Crystals that contain selenium: Poisson's ratio and longitudinal speed of sound

The table below gives the Poisson's ratio and longitudinal speed of sound of 6 crystals that contain selenium, calculated with PBEsol in GPAW. Unlike the other columns, the mean atomic mass is taken from the formula rather than from the calculations.

| crystal | Poisson's ratio | longitudinal speed of sound (km/s) | mean atomic mass (u) |
|---|---|---|---|
| Pb4TeSe3 (Cmmm) | 0.261 | 3.280 | 149.2 |
| SiSe2 (P3_221) | 0.326 | 3.195 | 62.0 |
| Zn3CdSe4 (P3m1) | 0.328 | 4.103 | 78.1 |
| MgZn2Se3 (Imm2) | 0.330 | 4.390 | 65.3 |
| Ba3GeSe4 (Pm-3m) | 0.280 | 3.794 | 100.1 |
| InSe (Pnnm) | 0.250 | 3.052 | 96.9 |

Crystals with a higher Poisson's ratio tend, on the whole, to have a higher longitudinal speed of sound as well. This does not hold for SiSe2 and Pb4TeSe3. The Poisson's ratio of SiSe2 is higher, at 0.326 against 0.261, but its longitudinal speed of sound is lower, at 3.195 km/s against 3.280 km/s. SiSe2 and Zn3CdSe4 have nearly the same Poisson's ratio (0.326 and 0.328) but clearly different values of longitudinal speed of sound (3.195 km/s and 4.103 km/s). The highest Poisson's ratio belongs to MgZn2Se3 (0.330), and the lowest Poisson's ratio to InSe (0.250).